The table below lists density, band gap and formation energy for 20 crystals of space group C2/m, calculated with PBE+D3(BJ) in CP2K 2026.2. Mean atomic mass is taken from the formula and is not an output of the calculations.

```
crystal    mean atomic mass (u)  density (g/cm³)  band gap (eV)  formation energy (eV/atom)
Al2O3                        20              3.6            4.7                      -3.061
Lu2AlGaO6                    54              8.1            3.3                      -2.935
Mg5Sn2O7                     34              4.5            1.1                      -2.133
ZnSiO3                       28              4.9            2.8                      -2.104
Li2CdGeO4                    33              5.3            1.9                      -1.691
MgZnH4O4                     16              3.2            3.0                      -1.464
Mg2SnBr6                     72              4.1            2.7                      -1.432
LiBiCl4                      60              3.9            2.8                      -1.366
BiBr3                       112              5.2            2.6                      -0.982
SbBr3                        90              4.4            2.2                      -0.858
Bi4PBrO4                    101              8.7            0.2                      -0.809
InSbS3                       67              4.9            0.0                      -0.499
Mg3SbAs                      54              3.8            0.4                      -0.442
BiSbS3                       85              5.9            0.4                      -0.384
InSbSe3                      95              6.1            0.0                      -0.383
GeSn2Se6                     87              5.9            0.0                      -0.255
InSbTe3                     124              6.6            0.0                      -0.184
Sb4Te3S3                     97              5.6            0.0                      -0.178
Sb2Te3                      125              6.5            0.0                      -0.077
Al3Ag                        47              4.9            0.0                       0.004
```

Formation energy and band gap tend to move in opposite directions: where formation energy is higher, band gap is usually smaller. LiBiCl4 and Mg5Sn2O7 run against this tendency. LiBiCl4 has the higher formation energy, -1.366 eV/atom against -2.133 eV/atom, yet its band gap is larger: 2.8 eV against 1.1 eV. Of the crystals, 8 contain antimony. Their band gap averages 0.4 eV, against 2.1 eV for the remainder.

With PBE+D3(BJ), calculated band gaps tend to fall below measured values.